Results for films that contain yttrium: mean nearest-neighbour distance and surface energy

This table records the mean nearest-neighbour distance and surface energy obtained for 9 films that contain yttrium. All values were calculated with SevenNet-l3i5 in SevenNet 0.13.0.

| crystal | crystal structure | film | mean nearest-neighbour distance (Å) | surface energy (J/m²) |
|---|---|---|---|---|
| YCN(010) | C2/m | 5.6 Å | 1.6792 | 1.049 |
| YGaIn2N4(010) | Cm | 7.1 Å | 2.0327 | 1.005 |
| Y2O3(0001) | R-3c | 15.2 Å | 2.2093 | 1.274 |
| YScN2(110) | P4/mmm | 11.8 Å | 2.2912 | 0.853 |
| YZnAsO(100) | P4/nmm | 7.9 Å | 2.3257 | 0.827 |
| YN(001) | rock salt | 7.4 Å | 2.3940 | 0.955 |
| Cs2YAgF6(110) | Fm-3m | 13.3 Å | 2.4004 | 0.234 |
| YGe(010) | Cmcm | 16.1 Å | 2.8272 | 0.671 |
| CaYAsS(110) | P4/mmm | 11.4 Å | 2.8415 | 0.531 |

Crystals with a higher surface energy mostly had a smaller mean nearest-neighbour distance. One exception was Y2O3(0001): its surface energy was higher than that of YCN(010) (1.274 J/m² against 1.049 J/m²), yet its mean nearest-neighbour distance was larger (2.2093 Å against 1.6792 Å).